Listed here are 18 crystals that contain silicon with their density, mean nearest-neighbour distance and formation energy. The values come from calculations with PBEsol, run in VASP. Being fixed by the formula, the mean atomic mass is listed for reference and was not calculated.

```
crystal         structure  density (g/cm³)  mean nearest-neighbour distance (Å)  formation energy (eV/atom)  mean atomic mass (u)
ZrTiSi2O8           I-4m2            4.326                                 1.70                     -3.0685                    27
Si11GeN16              P1            3.366                                 1.74                     -1.1722                    22
Mg4ZrSi2SnN8           P1            4.021                                 1.87                     -1.0948                    30
Mg3ZnSi2Sn2O12         R3            5.139                                 1.88                     -2.3570                    31
HfSi4C5               R3m            5.140                                 1.92                     -0.1414                    35
Na2MoSiO6             R-3            4.463                                 1.92                     -2.2540                    27
Si3GeSnC3              Pm            4.304                                 1.96                      0.4351                    39
Zr2HfSiO8            R-3m            7.119                                 2.05                     -3.0777                    43
Ag2SiPbS4            Aem2            5.321                                 2.30                     -0.3047                    72
CoPd3Si3Ge             Pm            7.909                                 2.37                     -0.5766                    67
NiPdPt2Si4             Pm            9.861                                 2.37                     -0.6774                    83
NiPd3Si2Ge2            Pm            8.274                                 2.39                     -0.5284                    72
Si4Sn                  C2            3.415                                 2.40                      0.0705                    46
ZrTa2NiSi4             Pm            8.475                                 2.41                     -0.5040                    78
SiSnPb                 Cm            6.317                                 2.55                      0.2424                   118
Ce2NiSi3            P-6m2            6.334                                 2.55                     -0.7485                    71
CdAu2SiTe4          I-42m            7.183                                 2.63                     -0.0730                   131
Mg3Si              P6_3/m            2.093                                 2.73                     -0.0071                    25
```

Between Mg3Si, at 2.093 g/cm³, and NiPdPt2Si4, at 9.861 g/cm³, lie all other densities of the table. A higher density goes, on the whole, with a higher mean atomic mass. Against the trend, Mg3ZnSi2Sn2O12 combines a higher density than Si4Sn (5.139 g/cm³ versus 3.415 g/cm³) with a lower mean atomic mass (31 u versus 46 u). That Si4Sn is less dense than Mg3ZnSi2Sn2O12 while having heavier atoms follows from the volumes. Each atom of Si4Sn takes up 22.47 Å³, each atom of Mg3ZnSi2Sn2O12 10.08 Å³, and density is the mean atomic mass divided by this volume. Close in density at 6.317 g/cm³ and 6.334 g/cm³, SiSnPb and Ce2NiSi3 stand well apart in mean atomic mass, at 118 u and 71 u.